### Worked example: electron–phonon coupling constant, phonon-limited resistivity at 300 K and density for elemental crystals

Each row of the table is one of 12 elemental crystals. The columns give electron–phonon coupling constant, phonon-limited resistivity at 300 K and density, calculated with r2SCAN and the unnamed program.

```
crystal  structure  electron–phonon coupling λ  resistivity from phonons at 300 K (μΩ cm)  density (g/cm³)
Nb             bcc                       1.584                                      19.39              8.6
Sc             hcp                       0.634                                      57.85              3.0
Pd            R-3m                       0.515                                      16.94             11.8
Ru             hcp                       0.480                                       6.52             12.4
In            Cmce                       0.379                                      17.82              6.6
Li             fcc                       0.371                                       8.85              0.5
Au        P6_3/mmc                       0.232                                       3.21             18.6
Na             bcc                       0.162                                       3.00              1.0
Ag        P6_3/mmc                       0.151                                       1.96             10.4
Na             fcc                       0.149                                       2.81              1.0
Cu        P6_3/mmc                       0.141                                       1.98              9.2
Ag             fcc                       0.140                                       1.78             10.4
```

For Au the density is 18.6 g/cm³, the highest value in the table. For Li it is 0.5 g/cm³, the lowest value. Plotting the phonon-limited resistivity at 300 K against the density would give a scattered picture. In this table the two show no clear connection.